Below you will find 6 crystals that contain ruthenium. Their degrees of spin polarisation near the Fermi level were calculated with PBE, and CP2K was the program used. One detail to keep in mind is that the crystal structures were relaxed with PBEsol before these calculations were made. Unlike the other columns, the mean atomic mass comes from the formula alone, not from the calculations.

```
crystal	degree of spin polarisation (%)	mean atomic mass (u)
Co2Ru (CdI2 type)	26.3	72.98
TaRu2W (Heusler)	19.2	141.73
Sr2TiRuO6 (I4/m)	94.7	42.02
Sr2RuPbO6 (I4/m)	52.8	57.95
Sr2ZrRuO6 (I4/m)	100.0	46.35
CoRhRu (P3m1)	18.2	87.64
```

The highest degree of spin polarisation near the Fermi level belongs to Sr2ZrRuO6, at 100.0 %. At the other end sits CoRhRu, whose degree of spin polarisation near the Fermi level of 18.2 % is the lowest in the table. As a general pattern, the degree of spin polarisation near the Fermi level tends to be lower where the mean atomic mass is higher. Some crystals may not follow it. Looking closely, TaRu2W and CoRhRu do not fit the pattern. The mean atomic mass is 141.73 u for TaRu2W and 87.64 u for CoRhRu, while the degree of spin polarisation near the Fermi level is 19.2 % for TaRu2W and 18.2 % for CoRhRu, so the degree of spin polarisation near the Fermi level of TaRu2W is higher.

Whether all of these crystals can be made is not something these calculations show. Some of them exist only on paper.